# On the maximum zone-centre phonon frequency without LO shift and elastic constant C11 of crystals of space group R3m

Calculations with PBEsol in VASP provide the maximum zone-centre phonon frequency without LO shift and elastic constant C11 of the 17 crystals of space group R3m gathered in the table below.

```
crystal     max. phonon at Γ, no LO shift (cm⁻¹)  C11 (GPa)
Na2Li2TeSe                                 275.3       37.3
Na2Li2SeS                                  303.3       47.0
Cd5TeSeS3                                  286.7       76.0
Ga4In3Sb7                                  208.6       81.2
AlHgAsSe                                   342.8       95.0
AlTlAsP                                    407.9      112.9
Zn3CdSeS3                                  307.2      114.4
Al2TeC                                     685.9      134.7
LuScNi2Sb2                                 249.7      202.2
YAlN2                                      706.4      206.0
InBAsN                                     944.8      225.3
AlInO3                                     647.6      302.9
ZrHf2CN                                    590.9      316.4
AlB4As4N                                   888.6      325.8
VMoC                                       697.3      450.7
SiGe4SnN8                                  902.4      469.7
TiNb3CN3                                   698.5      524.9
```

The highest elastic constant C11 in the table belongs to TiNb3CN3 and the lowest to Na2Li2TeSe, the two values being 524.9 GPa and 37.3 GPa. The maximum zone-centre phonon frequency without LO shift broadly follows the elastic constant C11, so that crystals whose elastic constant C11 is higher tend to have a maximum zone-centre phonon frequency without LO shift that is higher too. A departure from this tendency is seen for LuScNi2Sb2 and AlHgAsSe. Of the two, LuScNi2Sb2 has the higher elastic constant C11, 202.2 GPa compared with 95.0 GPa, whereas its maximum zone-centre phonon frequency without LO shift, 249.7 cm⁻¹, is lower than the 342.8 cm⁻¹ of AlHgAsSe. Another departure occurs between VMoC and InBAsN. Here VMoC combines the higher elastic constant C11, 450.7 GPa as against 225.3 GPa, with a maximum zone-centre phonon frequency without LO shift of 697.3 cm⁻¹ that is lower than that of InBAsN (944.8 cm⁻¹). LuScNi2Sb2 and YAlN2 have nearly the same elastic constant C11, 202.2 GPa and 206.0 GPa, but their maximum zone-centre phonon frequencies without LO shift differ clearly, at 249.7 cm⁻¹ and 706.4 cm⁻¹.